**Crystals that contain gallium: density of states near the Fermi level, mean nearest-neighbour distance and band gap**

This table gives calculated density of states near the Fermi level, mean nearest-neighbour distance and band gap for 11 crystals that contain gallium. The method is PBEsol, and the calculations were done in VASP. Unlike the other columns, the mean atomic mass needs no calculation. The formula fixes it.

```
crystal            DOS within 0.2 eV of the Fermi level (states/eV per atom)  mean atomic mass (u)  mean nearest-neighbour distance (Å)  band gap (eV)
Ti3Nb3Ga2 (Pmm2)                                                        1.32                    70                               2.5830            0.0
Mn3GaCo3Sn (P4mm)                                                       1.05                    66                               2.4659            0.0
Cr6AlGa (Pm-3)                                                          0.66                    51                               2.3347            0.0
HfGaPd2 (Heusler)                                                       0.57                   115                               2.7430            0.0
TiGaNiRu (P4mm)                                                         0.39                    69                               2.5464            0.0
ScGa2 (P6/mmm)                                                          0.38                    61                               2.6268            0.0
ZrGa5Co (P4/mmm)                                                        0.38                    71                               2.5384            0.0
Al2Ga2Sb3N (Pm)                                                         0.22                    72                               2.2957            0.0
Sr2VGaN4 (P4mm)                                                         0.09                    44                               2.0285            0.0
Ga5As4N (Imm2)                                                          0.03                    66                               2.2569            0.0
GaInN2 (P-6m2)                                                          0.02                    53                               2.0579            0.0
```

HfGaPd2 has the largest mean nearest-neighbour distance in the table, 2.7430 Å. The smallest mean nearest-neighbour distance belongs to Sr2VGaN4, at 2.0285 Å. The mean nearest-neighbour distance mostly follows the density of states near the Fermi level. A higher density of states near the Fermi level usually comes with a larger mean nearest-neighbour distance. Mn3GaCo3Sn and ScGa2 go against this. Although Mn3GaCo3Sn has the higher density of states near the Fermi level of the two (1.05 states/eV per atom and 0.38 states/eV per atom), its mean nearest-neighbour distance of 2.4659 Å is smaller than the 2.6268 Å of ScGa2. Calculated band gaps from PBEsol are typically below the measured ones. Such calculations leave open whether every one of these crystals can be made. Some of them exist only on paper.